Net spin moments per atom in crystals that contain cobalt

The net spin moments per atom shown here were calculated for 13 crystals that contain cobalt with GPAW at the WC level. Before these calculations, the structures were relaxed with PBEsol. Unlike the other values, the mean atomic mass comes directly from the formula.

| crystal | mean atomic mass (u) | net moment per atom (μB) |
|---|---|---|
| Al5Co3 (Im-3m) | 39.0 | 0.020 |
| Mg3CoSi2O8 (Pmc2_1) | 22.6 | 0.214 |
| FeCoB2 (Pmc2_1) | 34.1 | 0.248 |
| AlCoNi (P3m1) | 48.2 | 0.388 |
| CoCuAg2 (Pmm2) | 84.6 | 0.400 |
| CsCoCl3 (R-3m) | 59.6 | 0.598 |
| CoRh (C2/m) | 80.9 | 0.827 |
| Co2Ru (CdI2 type) | 73.0 | 0.864 |
| Fe2Co6NiSi3 (I4/mmm) | 50.7 | 1.001 |
| Fe3Co2Ni6Pd (Pm) | 62.0 | 1.246 |
| MnCo2Sn (Heusler) | 72.9 | 1.256 |
| FeCoNiPt (Pm) | 92.1 | 1.304 |
| Fe2Co3Pt (P-3m1) | 80.6 | 1.717 |

The net spin moment per atom ranges from 0.020 μB for Al5Co3 to 1.717 μB for Fe2Co3Pt. Most crystals with a larger net spin moment per atom also have a higher mean atomic mass, with some exceptions. Compare Fe3Co2Ni6Pd and CoCuAg2. With 1.246 μB, the net spin moment per atom of Fe3Co2Ni6Pd is larger than the 0.400 μB of CoCuAg2, yet its mean atomic mass, 62.0 u, is lower than 84.6 u. The 5 crystals that contain iron have a mean net spin moment per atom of 1.103 μB, the others one of 0.571 μB.